Volume per atom and Fermi velocity for a set of crystals that contain silicon

Listed below are the volume per atom and Fermi velocity of 11 crystals that contain silicon. None of the values is taken from experiment: each was calculated with AM05, with VASP 6.6.1 used for the runs.

\begin{tabular}{lrrr}
\hline
crystal & structure & volume per atom (Å³) & mean Fermi velocity (×10⁵ m/s) \\
\hline
SiGe & I-4m2 & 16.6 & 13.4 \\
PtSi & zinc blende & 19.4 & 9.6 \\
SnGeSiC & Pmm2 & 18.0 & 8.0 \\
CoSi2 & fluorite & 12.4 & 7.6 \\
Ta2SiGe & Immm & 15.8 & 7.0 \\
IrRuSiGe & P4mm & 13.3 & 5.0 \\
TaNiSi & half-Heusler & 14.6 & 3.9 \\
TaSiC2 & R3m & 12.1 & 3.8 \\
CoNiSiSn & P4mm & 13.5 & 3.3 \\
CoNiSiGe & Pmm2 & 11.7 & 3.1 \\
Ni3Si & Cu3Au type & 10.3 & 1.7 \\
\hline
\end{tabular}

On the whole, a higher Fermi velocity is accompanied by a larger volume per atom, though some exceptions occur. If CoSi2 is compared with TaNiSi, the tendency is seen to be reversed. The Fermi velocity of CoSi2 (7.6 ×10⁵ m/s) is higher than that of TaNiSi (3.9 ×10⁵ m/s), whereas its volume per atom (12.4 Å³) is smaller than that of TaNiSi (14.6 Å³). The 4 crystals that contain nickel have a mean Fermi velocity of 3.0 ×10⁵ m/s, whereas the mean for the others is 7.8 ×10⁵ m/s. It should be kept in mind that such calculations cannot establish whether every crystal listed can be made. Some are known only on paper.